The mean nearest-neighbour distance, Young's modulus, band gap and longitudinal speed of sound of the 16 crystals of three elements in the following table are calculated values, obtained with LDA as implemented in Quantum ESPRESSO.

```
crystal	mean nearest-neighbour distance (Å)	Young's modulus (GPa)	band gap (eV)	longitudinal speed of sound (km/s)
CsK3Cl4 (Im-3m)	3.24	38.87	4.89	3.94
Ba3Zn2Cd (P-3m1)	3.42	42.72	0.00	2.98
BaPb3Se4 (Pm-3m)	3.08	67.99	0.35	3.42
Al4SbAs3 (P-43m)	2.48	96.15	0.64	5.51
Zn4WO7 (F-43m)	1.90	98.60	2.62	5.99
Al4As3P (P-43m)	2.40	108.57	1.20	6.26
Be2TeSe (P-4m2)	2.28	120.20	1.63	5.29
BaSr3O4 (Pm-3m)	2.59	139.90	2.16	5.58
NbRuSi (half-Heusler)	2.52	157.43	0.00	6.15
SrCaO2 (P4/mmm)	2.45	179.98	3.13	6.87
AlBP2 (P-4m2)	2.10	191.43	0.48	9.11
CoPtSi (half-Heusler)	2.34	221.02	0.00	5.41
PtRhSi (half-Heusler)	2.41	239.89	0.00	5.42
SiPbO3 (cubic perovskite)	1.99	351.06	1.89	6.68
TiSiO4 (Cmmm)	1.81	391.83	1.04	10.53
WMoN2 (Pmm2)	2.15	470.46	0.00	7.07
```

The Young's modulus and the longitudinal speed of sound tend to rise together: where the Young's modulus is higher, the longitudinal speed of sound is mostly higher too. CoPtSi and Al4As3P go against this: CoPtSi has the higher Young's modulus of the two (221.02 GPa against 108.57 GPa), yet its longitudinal speed of sound is lower (5.41 km/s against 6.26 km/s). For the 5 crystals that contain silicon, the mean Young's modulus comes to 272.25 GPa, and for the others to 141.35 GPa. At one end of the range stands WMoN2, whose Young's modulus of 470.46 GPa is the highest in the table, and at the other end CsK3Cl4, with 38.87 GPa.